12 crystals that contain indium. Columns: longitudinal speed of sound, shear modulus, density and Grüneisen parameter. Values calculated with PET-OMAD-S, run in UPET 0.3.1.

| crystal | structure | longitudinal speed of sound (km/s) | shear modulus (GPa) | density (g/cm³) | Grüneisen parameter at 300 K |
|---|---|---|---|---|---|
| Al3In | Cu3Au type | 4.479 | 16.7 | 4.364 | 0.22 |
| Ga2InP3 | P3m1 | 5.239 | 36.6 | 4.396 | 0.50 |
| GaInF6 | R-3 | 3.667 | 28.4 | 4.632 | 0.61 |
| AlInAs2 | R3m | 4.537 | 28.7 | 4.752 | 0.46 |
| ScAl2In | P4/mmm | 5.406 | 47.2 | 4.789 | 1.91 |
| ScInN2 | R3m | 6.113 | 45.1 | 5.261 | 0.75 |
| InB3As4 | P-43m | 5.643 | 53.6 | 5.463 | 1.04 |
| InBAsN | R3m | 5.728 | 61.1 | 6.027 | 1.37 |
| LaIn3 | Cu3Au type | 3.499 | 27.3 | 7.724 | 2.20 |
| ScInPd2 | Heusler | 4.398 | 37.8 | 9.085 | 2.40 |
| In3Pd2 | P-3m1 | 3.994 | 36.8 | 9.429 | 2.26 |
| HfInCu2 | Heusler | 4.147 | 48.4 | 11.075 | 2.08 |

ScInPd2 has the largest Grüneisen parameter in the table, 2.40. Al3In has the smallest, 0.22. Crystals with a higher density mostly have a larger Grüneisen parameter as well. InB3As4 vs ScAl2In: the density of InB3As4 is higher (5.463 g/cm³ vs 4.789 g/cm³), its Grüneisen parameter smaller (1.04 vs 1.91). Contrary to the trend. AlInAs2 and ScAl2In match closely in density (4.752 g/cm³ vs 4.789 g/cm³) while differing in Grüneisen parameter (0.46 vs 1.91).